This table holds calculated minimum direct gaps for 18 crystals of space group R32. The calculations used HSE06 and were run in VASP. For the structures, I used the result of a relaxation with PBEsol done before these runs. I did not calculate the mean atomic mass. It comes directly from the chemical formula.

```json
[
  {"crystal": "ScAlO3", "minimum direct gap (eV)": 6.5, "mean atomic mass (u)": 24.0},
  {"crystal": "LaSc3B4O12", "minimum direct gap (eV)": 6.6, "mean atomic mass (u)": 25.5},
  {"crystal": "LaCo3B4O12", "minimum direct gap (eV)": 3.9, "mean atomic mass (u)": 27.5},
  {"crystal": "MgGeO3", "minimum direct gap (eV)": 4.9, "mean atomic mass (u)": 29.0},
  {"crystal": "CaHfAl2O6", "minimum direct gap (eV)": 5.5, "mean atomic mass (u)": 36.9},
  {"crystal": "LaYAl2O6", "minimum direct gap (eV)": 6.3, "mean atomic mass (u)": 37.8},
  {"crystal": "BaAl2SnO6", "minimum direct gap (eV)": 1.7, "mean atomic mass (u)": 40.6},
  {"crystal": "ScInO3", "minimum direct gap (eV)": 4.7, "mean atomic mass (u)": 41.6},
  {"crystal": "LaScO3", "minimum direct gap (eV)": 5.7, "mean atomic mass (u)": 46.4},
  {"crystal": "GaInO3", "minimum direct gap (eV)": 3.5, "mean atomic mass (u)": 46.5},
  {"crystal": "Sc2ZrPbO6", "minimum direct gap (eV)": 3.5, "mean atomic mass (u)": 48.4},
  {"crystal": "LaAl2BiO6", "minimum direct gap (eV)": 4.0, "mean atomic mass (u)": 49.8},
  {"crystal": "CdSnO3", "minimum direct gap (eV)": 2.2, "mean atomic mass (u)": 55.8},
  {"crystal": "Y2ZrPbO6", "minimum direct gap (eV)": 3.0, "mean atomic mass (u)": 57.2},
  {"crystal": "Lu2YScO6", "minimum direct gap (eV)": 5.1, "mean atomic mass (u)": 58.0},
  {"crystal": "Y2SnPbO6", "minimum direct gap (eV)": 2.3, "mean atomic mass (u)": 60.0},
  {"crystal": "Ta2CuAgO6", "minimum direct gap (eV)": 2.1, "mean atomic mass (u)": 62.9},
  {"crystal": "ZrPbBi2O6", "minimum direct gap (eV)": 1.8, "mean atomic mass (u)": 81.2}
]
```

Crystals with a higher mean atomic mass mostly have a smaller minimum direct gap. The tendency does not hold for Lu2YScO6 and BaAl2SnO6. With 58.0 u against 40.6 u, Lu2YScO6 has the higher mean atomic mass, but its minimum direct gap, 5.1 eV, is larger than that of BaAl2SnO6, 1.7 eV.

Crystals that contain tin (3 of them) average 2.1 eV in minimum direct gap, while the others average 4.5 eV. The largest minimum direct gap in the table belongs to LaSc3B4O12 (6.6 eV), the smallest to BaAl2SnO6 (1.7 eV).